## A table of volume per atom and maximum atomic spin moment for crystals that contain aluminium

Here we look at 7 crystals that contain aluminium. For each one, PBEsol calculations in VASP 6.6.1 gave the volume per atom and maximum atomic spin moment shown in the table.

```
crystal             volume per atom (Å³)  max. spin moment of an atom (μB)
Eu2Al3In (R-3m)                    22.16                             6.543
MnAlBi2O6 (R3)                     11.58                             3.565
AlFeCu3Pd3 (P-4m2)                 12.96                             3.077
MgAl4CoO8 (F-43m)                   9.48                             2.516
Ce2TiAlO6 (P4/mmm)                 11.15                             1.120
Li2AlNiO4 (C2/m)                    8.15                             0.735
Al2CoNi3 (P4mm)                    11.18                             0.533
```

Eu2Al3In has the largest volume per atom, 22.16 Å³, and Li2AlNiO4 the smallest, 8.15 Å³. In most cases a crystal with a larger maximum atomic spin moment than another also has a larger volume per atom. One pair that goes against it is MgAl4CoO8 (maximum atomic spin moment 2.516 μB, volume per atom 9.48 Å³) and Al2CoNi3 (maximum atomic spin moment 0.533 μB, volume per atom 11.18 Å³). MgAl4CoO8 has the larger maximum atomic spin moment, yet its volume per atom is smaller. The 4 crystals that contain oxygen have a mean volume per atom of 10.09 Å³, the others one of 15.43 Å³.